## Values of Fermi velocity, formation energy, density of states near the Fermi level and volume per atom across crystals of space group R3m

For this entry we calculated the Fermi velocity, formation energy, density of states near the Fermi level and volume per atom of 9 crystals of space group R3m, using PBE as implemented in CP2K 2026.2.

\begin{tabular}{lrrrr}
\hline
crystal & mean Fermi velocity (×10⁵ m/s) & formation energy (eV/atom) & DOS within 0.2 eV of the Fermi level (states/eV per atom) & volume per atom (Å³) \\
\hline
HfTaCN & 7.7 & -1.2597 & 0.3 & 11.375 \\
CdRuSbP & 6.2 & 0.1002 & 0.5 & 23.840 \\
GePb2C & 5.6 & 0.9913 & 0.2 & 26.636 \\
TaNbC2 & 5.3 & -0.1200 & 0.4 & 14.025 \\
TiNbSiC & 4.1 & -0.5977 & 0.6 & 13.734 \\
SiSn2C & 3.9 & 0.6331 & 0.2 & 22.268 \\
VWCS & 3.5 & -0.3770 & 0.8 & 12.373 \\
HfCrCN & 3.4 & -0.8845 & 0.4 & 10.658 \\
HfCrNO & 2.5 & -1.5471 & 0.4 & 10.533 \\
\hline
\end{tabular}

Where the formation energy is higher, the volume per atom is usually larger too. An exception to watch for is SiSn2C. Its formation energy of 0.6331 eV/atom is above the 0.1002 eV/atom of CdRuSbP, and still its volume per atom (22.268 Å³) is smaller than that of CdRuSbP (23.840 Å³). Averaged over the 3 crystals that contain hafnium, the volume per atom is 10.855 Å³, compared with 18.813 Å³ for the remaining ones. The volume per atom ranges from 10.533 Å³ for HfCrNO up to 26.636 Å³ for GePb2C.